**Calculated values of work function and density of states near the Fermi level, films that contain nickel**

Below are the work function and density of states near the Fermi level of 13 films that contain nickel. All values come from PBEsol calculations run in Quantum ESPRESSO.

| crystal | crystal structure | film | work function (eV) | DOS within 0.2 eV of the Fermi level (states/eV per atom) |
|---|---|---|---|---|
| AlNiCu2(110) | F-43m | 8.1 Å | 4.865 | 0.4 |
| Nb2Al3Ni3(100) | – | 8 Å, Ni at the surface | 4.444 | 1.0 |
| Al5Ni7Ge2(110) | – | 14 Å, Ge at the surface | 4.780 | 0.4 |
| Ni3Se4(001) | C2/m | 10.5 Å | 5.181 | 0.7 |
| Al2Ni(100) | C2/m | 6.3 Å | 4.510 | 0.4 |
| CoNiGe2(010) | Pmc2_1 | 5.9 Å | 4.421 | 0.5 |
| Co3Ni2(001) | C2/m | 11.6 Å | 4.582 | 1.2 |
| NiSi2(311) | fluorite | 8.1 Å | 5.039 | 0.3 |
| Zn4Ni3Ag(010) | Cmmm | 12.0 Å | 4.536 | 0.4 |
| Al5NiCuPt2(11-20) | P3m1 | 4.0 Å | 4.527 | 0.5 |
| Ni4SiGe(100) | Pmn2_1 | 3.7 Å | 4.812 | 1.0 |
| Ni5Pd2(100) | C2/m | 4.0 Å | 4.939 | 2.1 |
| Ni3Ru(100) | Pmmn | 6.2 Å | 5.242 | 1.8 |

Of the crystals in the table, Ni5Pd2(100) has the highest density of states near the Fermi level, at 2.1 states/eV per atom, and NiSi2(311) has the lowest density of states near the Fermi level, at 0.3 states/eV per atom. Knowing the density of states near the Fermi level of a crystal here says little about its work function.